Calculations with PBE+U in VASP 6.6.1 give the volume per atom, formation energy and maximum atomic spin moment shown here. The set holds 16 crystals of space group P2_1. Mean atomic mass needs no calculation. The formula alone gives it.

```
crystal,mean atomic mass (u),volume per atom (Å³),formation energy (eV/atom),max. spin moment of an atom (μB)
MnI3O9,44.6,15.80,-1.029,3.88
ZnCr2Co2O8,31.9,11.26,-1.582,2.66
Mn2CrSO7,27.8,14.52,-1.867,4.61
MnWBi3O9,72.1,13.98,-1.902,3.88
K2MnCr2O7,29.1,17.58,-1.986,4.53
KMnGeO4,33.0,16.57,-2.023,3.78
MgCr3NiO8,28.2,10.71,-2.059,2.23
Sr2Ni2GeO7,39.8,14.86,-2.060,2.07
VTlO2F2,54.2,17.04,-2.379,0.00
RbFePO4,33.8,16.30,-2.444,3.73
MnCr2Al3O9,25.6,10.63,-2.584,3.82
Ca2Mn2SiO7,27.5,13.00,-2.821,3.81
Sr2Al3FeO8,31.4,14.58,-3.124,4.22
Sr2CrAl3O8,31.2,14.27,-3.157,2.85
Sr2FeCuF9,35.8,14.31,-3.186,4.40
Sr2MnGaF9,36.2,14.83,-3.536,4.66
```

Knowing the mean atomic mass of a crystal here does not help predict its maximum atomic spin moment. At the top of the range is Sr2MnGaF9, with the largest maximum atomic spin moment: 4.66 μB. At the bottom is VTlO2F2, with 0.00 μB.